Calculated shear modulus, formation energy and mean nearest-neighbour distance of crystals of four elements

The shear modulus, formation energy and mean nearest-neighbour distance given here for 12 crystals of four elements were calculated, with PET-MAD-S 1.6+D3(BJ) as the method and UPET as the code.

| crystal | structure | shear modulus (GPa) | formation energy (eV/atom) | mean nearest-neighbour distance (Å) |
|---|---|---|---|---|
| Bi2Sb4Te3Se6 | C2/m | 18 | −0.261 | 2.865 |
| Al2GaBN4 | I-42m | 152 | −1.212 | 1.718 |
| Al5SbAs3P | Imm2 | 38 | −0.516 | 2.455 |
| LuAgPF | R3m | 40 | −1.737 | 2.404 |
| Zr2HfSe3S3 | P3m1 | 24 | −1.729 | 2.599 |
| ZrHfTiS6 | R3 | 26 | −1.787 | 2.466 |
| In3SbSe4S2 | Cm | 11 | −0.621 | 2.638 |
| Rb4TiPtH12 | P-3m1 | 15 | −0.249 | 1.997 |
| Al2Ga2InN5 | Cm | 105 | −0.962 | 1.917 |
| Sb4Te4SeS | Cm | 19 | −0.178 | 2.879 |
| MgZnHgS3 | P3m1 | 20 | −0.988 | 2.406 |
| Al2GaIn3N6 | Cm | 82 | −0.705 | 1.971 |

The highest shear modulus belongs to Al2GaBN4, at 152 GPa. The lowest belongs to In3SbSe4S2, at 11 GPa. As a rule, the mean nearest-neighbour distance tends to be smaller where the shear modulus is higher. Against the tendency, the mean nearest-neighbour distance of Zr2HfSe3S3 is larger than that of Rb4TiPtH12 (2.599 Å against 1.997 Å), even though Zr2HfSe3S3 has the higher shear modulus (24 GPa against 15 GPa). For the 3 entries that contain gallium, the shear modulus averages 113 GPa. The remaining entries average 23 GPa.